### Calculated elastic constant C13, Young's modulus and Poisson's ratio of crystals of three elements

Each of the 10 crystals of three elements in this table comes with its elastic constant C13, Young's modulus and Poisson's ratio, as calculated with MACE-MPA-0 in MACE.

```
crystal   structure  C13 (GPa)  Young's modulus (GPa)  Poisson's ratio
CoRu2Mo       P-6m2      199.5                    284             0.33
FeCoNi2        P4mm      150.4                    210             0.31
ThCo2As2     P4/nmm      119.5                    162             0.32
Al2CS          P3m1       33.1                    142             0.28
MgSiN2         P3m1       74.7                    118             0.36
Y2ZnO4          R3m       90.4                    118             0.34
Li2CeP2      P4/nmm       33.6                     74             0.26
NiRuGe4        R-3m      105.5                     74             0.40
AgHg4Pd4     I4/mmm       79.6                     66             0.38
NaAlH4        I-4m2       16.1                     22             0.36
```

A higher Young's modulus mostly comes with a higher elastic constant C13. Not every crystal fits. Al2CS has a Young's modulus of 142 GPa and NiRuGe4 one of 74 GPa, so the Young's modulus of Al2CS is higher. Yet the elastic constant C13 of Al2CS is lower: 33.1 GPa against 105.5 GPa.

Among the 3 crystals that contain cobalt, the mean elastic constant C13 is 156.5 GPa. The remaining crystals average 61.9 GPa. CoRu2Mo has the highest elastic constant C13 in the table, at 199.5 GPa, and NaAlH4 the lowest, at 16.1 GPa.